# Results for crystals that contain molybdenum: formation energy, product of resistivity and mean free path and c-axis Drude plasma energy

Here I collect 8 crystals that contain molybdenum together with their formation energy, product of resistivity and mean free path and c-axis Drude plasma energy. All values come from my own PBE+D3(BJ) calculations in VASP.

| crystal | formation energy (eV/atom) | resistivity × mean free path (×10⁻¹⁶ Ω m²) | c-axis Drude plasma energy (eV) |
|---|---|---|---|
| ZrMoTeS3 (P3m1) | -0.944 | 22.5 | 0.311 |
| HfMoTeS3 (P3m1) | -0.929 | 26.7 | 0.231 |
| NbMoSe4 (P-6m2) | -0.754 | 30.5 | 0.801 |
| TaMoSe4 (P-6m2) | -0.729 | 31.8 | 0.753 |
| NbMoTe2Se2 (P3m1) | -0.536 | 36.0 | 0.239 |
| TaMoTe2Se2 (P3m1) | -0.487 | 33.2 | 0.275 |
| ReMoTe2S2 (P3m1) | -0.343 | 30.5 | 0.590 |
| MoSnSe4 (P-6m2) | -0.289 | 46.0 | 0.929 |

At one end of the range in product of resistivity and mean free path stands MoSnSe4 with 46.0 ×10⁻¹⁶ Ω m², at the other ZrMoTeS3 with 22.5 ×10⁻¹⁶ Ω m². Where the formation energy is higher, the product of resistivity and mean free path is mostly larger as well. Compare ReMoTe2S2 and NbMoTe2Se2. The formation energy is -0.343 eV/atom for ReMoTe2S2 and -0.536 eV/atom for NbMoTe2Se2, the product of resistivity and mean free path 30.5 ×10⁻¹⁶ Ω m² and 36.0 ×10⁻¹⁶ Ω m². Here the crystal with the higher formation energy has the smaller product of resistivity and mean free path, contrary to the trend. Among the 3 crystals that contain sulfur, the product of resistivity and mean free path averages 26.6 ×10⁻¹⁶ Ω m². Among the others it averages 35.5 ×10⁻¹⁶ Ω m².